Table of density, volume per atom and band gap for crystals of space group P2 that contain silicon

This table gives 15 crystals of space group P2 that contain silicon with their density, volume per atom and band gap, calculated in GPAW 26.7.0 with PBE. Mean atomic mass is taken from the formula alone.

\begin{tabular}{lrrrr}
\hline
crystal & density (g/cm³) & mean atomic mass (u) & volume per atom (Å³) & band gap (eV) \\
\hline
ZrTaSi2Ge2 & 8.0 & 78.93 & 16.4 & 0.00 \\
SiSnSe4 & 4.3 & 77.11 & 30.1 & 0.96 \\
SiGeSnAs4 & 4.9 & 74.16 & 25.0 & 0.00 \\
TaVMoSi6 & 6.7 & 55.15 & 13.8 & 0.00 \\
NbVWSi6 & 6.6 & 55.13 & 13.8 & 0.00 \\
ZrTaVSi6 & 6.1 & 54.63 & 14.8 & 0.00 \\
TiSiGe & 5.4 & 49.53 & 15.2 & 0.00 \\
HfSiSnO6 & 3.8 & 46.81 & 20.5 & 3.40 \\
Zr2TiMoSi8 & 5.0 & 45.91 & 15.2 & 0.00 \\
ZrSiGeS6 & 2.1 & 42.70 & 33.3 & 1.38 \\
SiGe2PbO8 & 6.9 & 42.38 & 10.2 & 0.87 \\
ZrHfSi2O8 & 5.5 & 37.82 & 11.5 & 3.69 \\
SiGeSnO6 & 3.3 & 35.05 & 17.8 & 2.74 \\
ZrSiGeO6 & 2.8 & 31.99 & 18.7 & 4.42 \\
SiGe3O8 & 5.7 & 31.16 & 9.1 & 2.08 \\
\hline
\end{tabular}

A higher mean atomic mass generally goes with a smaller band gap here, though not in every case. SiSnSe4 and TiSiGe go against this: SiSnSe4 has the higher mean atomic mass (77.11 u against 49.53 u) but the larger band gap (0.96 eV against 0.00 eV).

Volumes from PBE are usually slightly too large, which makes densities slightly too low.